Table of volume per atom, Fermi velocity and minimum optical phonon frequency for crystals of space group R-3m

We have now calculated the volume per atom, Fermi velocity and minimum optical phonon frequency for 10 crystals of space group R-3m, using r2SCAN in the unnamed code, and the results are collected in the table.

```
crystal	volume per atom (Å³)	mean Fermi velocity (×10⁵ m/s)	min. optical phonon at Γ (cm⁻¹)
CoNiSe2	18.056	2.3	94
AuPt	16.305	7.1	63
Nb2CN	11.077	7.7	165
MgAl	19.097	12.5	161
NiAuO2	11.387	3.1	127
CoNiO2	9.414	4.1	196
ZrTaC2	11.985	7.7	143
CoNiS2	15.388	2.3	119
RhRu	13.606	6.4	121
SnPb	29.370	13.6	26
```

Of the crystals in the table, CoNiO2 has the highest minimum optical phonon frequency, at 196 cm⁻¹, and SnPb the lowest, at 26 cm⁻¹. On the whole, the minimum optical phonon frequency goes down as the volume per atom goes up, although some crystals may not fit the trend. A case that breaks the pattern is MgAl next to CoNiS2. Its volume per atom is larger, 19.097 Å³ compared with 15.388 Å³, and still its minimum optical phonon frequency is higher, 161 cm⁻¹ compared with 119 cm⁻¹.